For each of 18 crystals of space group I-4 that contain nitrogen, the table gives mean nearest-neighbour distance and density. Values are results of r2SCAN calculations carried out with the unnamed code.

```
crystal    mean nearest-neighbour distance (Å)  density (g/cm³)
Al4GaN5                                   1.90             3.88
AlIn2SbN4                                 2.03             6.07
Al2GaInN4                                 1.93             5.19
AlGaIn2N4                                 1.97             6.10
Ag2AsPN4                                  1.85             6.60
Zn2GaPN4                                  1.79             5.63
LiH2N                                     1.28             1.22
Cd2SiGeN4                                 1.89             6.40
Al5AsN4                                   1.95             3.61
TiSiGe2N4                                 1.92             4.36
HfGe5N8                                   1.85             6.48
SiGe2PbN4                                 1.95             6.70
Mg2SiGeN4                                 1.85             3.83
Ba2SiGeN4                                 2.03             5.93
Ca2SiGeN4                                 1.93             3.92
ScAl2InN4                                 1.96             4.48
Sr2SiGeN4                                 1.98             5.03
AlIn2BN4                                  1.79             6.02
```

Going down the group with the other elements unchanged (Mg2SiGeN4 1.85 Å, Ca2SiGeN4 1.93 Å, Sr2SiGeN4 1.98 Å, Ba2SiGeN4 2.03 Å), the mean nearest-neighbour distance increases at each step. Within this set, the mean nearest-neighbour distance does not follow the density in any evident way.